The table below lists the electron affinity, ionisation energy and minimum direct gap I have calculated so far for 11 films that contain oxygen, using LDA in SIESTA 5.4.2. The starting point was a set of structures relaxed earlier with PBEsol.

```
crystal        crystal structure    film  electron affinity (eV)  ionisation energy (eV)  minimum direct gap (eV)
GeO2(100)                 rutile  17.7 Å                    6.80                     8.4                     1.59
SnO2(001)                   Pbcn   5.3 Å                    6.71                     7.5                     0.83
SiGeO4(010)                 Cmmm  15.3 Å                    5.80                     8.0                     2.20
NbAlO4(010)                 Pnc2   4.6 Å                    5.09                     8.9                     3.81
NbVO5(010)                    Cm   5.6 Å                    5.06                     6.8                     1.81
TiGeO4(001)               I4_1/a   7.7 Å                    4.88                     7.8                     2.89
TaNO(110)                   C2/m  11.1 Å                    4.56                     6.6                     2.15
ZrO2(010)                 Pca2_1   5.1 Å                    4.11                     7.4                     3.34
ScGaO3(11-20)                R3c  10.3 Å                    4.04                     7.1                     3.11
ZrHfO4(110)               I4_1/a   7.1 Å                    2.65                     6.1                     3.50
Na2SO4(010)                 Fddd   9.8 Å                    2.32                     6.7                     4.37
```

- Of the crystals in the table, Na2SO4(010) has the largest minimum direct gap (4.37 eV) and SnO2(001) the smallest minimum direct gap (0.83 eV).
- As far as I can see, the electron affinity tends to run against the minimum direct gap: where the minimum direct gap is larger, the electron affinity is usually smaller.
- I note an exception in NbAlO4(010) compared with TaNO(110): its minimum direct gap is larger (3.81 eV versus 2.15 eV), while its electron affinity is larger (5.09 eV versus 4.56 eV).
- I see a further case with SiGeO4(010) and NbVO5(010): SiGeO4(010) has the larger minimum direct gap (2.20 eV, compared with 1.81 eV for NbVO5(010)), but its electron affinity is larger, at 5.80 eV against 5.06 eV.